Computed Young's modulus, heat capacity at 300 K, transverse speed of sound and linear thermal expansion coefficient at 300 K of crystals of space group P4/mmm

Below are Young's modulus, heat capacity at 300 K, transverse speed of sound and linear thermal expansion coefficient at 300 K for 12 crystals of space group P4/mmm. Every value comes from PBEsol calculations done in VASP.

```
crystal  Young's modulus (GPa)  isobaric heat capacity at 300 K (J/(K·mol of atoms))  transverse speed of sound (km/s)  linear thermal expansion at 300 K (×10⁻⁶/K)
LaSnPb2                  68.56                                                    26                             1.633                                        17.32
AgAu                     97.37                                                    25                             1.522                                        14.91
La2TeS                   83.52                                                    25                             2.253                                        12.73
Y2CuIr                  113.68                                                    25                             2.161                                        10.77
NiCu2Ag                 146.71                                                    25                             2.351                                        13.99
Ca2TeSe                  71.64                                                    25                             2.632                                        16.52
AlCuPt2                 246.10                                                    24                             2.526                                         9.76
ScTiRu2                 235.03                                                    24                             3.320                                         7.87
CoRuSi2                 243.64                                                    23                             3.388                                        10.52
Na2HF                    61.85                                                    20                             3.471                                        34.40
ZrHf3N4                 426.94                                                    20                             3.711                                         6.09
ScZrN2                  431.46                                                    19                             5.486                                         6.32
```

There is a general tendency for a higher transverse speed of sound to come with a lower heat capacity at 300 K. Compared with AgAu, LaSnPb2 has a higher transverse speed of sound, 1.633 km/s against 1.522 km/s, and nevertheless a higher heat capacity at 300 K, 26 J/(K·mol of atoms) against 25 J/(K·mol of atoms). ScZrN2 has the highest transverse speed of sound of the set, 5.486 km/s, while the lowest transverse speed of sound is that of AgAu, 1.522 km/s.